**The density of states near the Fermi level and Fermi velocity of crystals of space group R3m that contain nitrogen**

For this report I calculated the density of states near the Fermi level and Fermi velocity of 6 crystals of space group R3m that contain nitrogen, using WC in Quantum ESPRESSO, and the results are gathered in the table below. The geometries come from an earlier relaxation with PBE. It should be said that the mean atomic mass is taken from the formula and is not an output of the calculations.

```json
[
  {"crystal": "ZrTaCN", "mean atomic mass (u)": 74.5, "DOS within 0.2 eV of the Fermi level (states/eV per atom)": 0.31, "mean Fermi velocity (×10⁵ m/s)": 7.3},
  {"crystal": "HfTiCN", "mean atomic mass (u)": 63.1, "DOS within 0.2 eV of the Fermi level (states/eV per atom)": 0.31, "mean Fermi velocity (×10⁵ m/s)": 6.4},
  {"crystal": "ZrNbCN", "mean atomic mass (u)": 52.5, "DOS within 0.2 eV of the Fermi level (states/eV per atom)": 0.34, "mean Fermi velocity (×10⁵ m/s)": 6.5},
  {"crystal": "ZrMoCN", "mean atomic mass (u)": 53.3, "DOS within 0.2 eV of the Fermi level (states/eV per atom)": 0.38, "mean Fermi velocity (×10⁵ m/s)": 4.8},
  {"crystal": "HfVCN", "mean atomic mass (u)": 63.9, "DOS within 0.2 eV of the Fermi level (states/eV per atom)": 0.46, "mean Fermi velocity (×10⁵ m/s)": 3.9},
  {"crystal": "ZrHfCN", "mean atomic mass (u)": 73.9, "DOS within 0.2 eV of the Fermi level (states/eV per atom)": 0.24, "mean Fermi velocity (×10⁵ m/s)": 8.4}
]
```

The Fermi velocity ranges from 3.9 ×10⁵ m/s for HfVCN up to 8.4 ×10⁵ m/s for ZrHfCN. On the whole, crystals with a higher density of states near the Fermi level have a lower Fermi velocity, although the pattern is not perfect. One exception concerns ZrNbCN and HfTiCN. The density of states near the Fermi level is higher for ZrNbCN (0.34 states/eV per atom) than for HfTiCN (0.31 states/eV per atom), while the Fermi velocity of ZrNbCN, at 6.5 ×10⁵ m/s, is higher than that of HfTiCN, at 6.4 ×10⁵ m/s.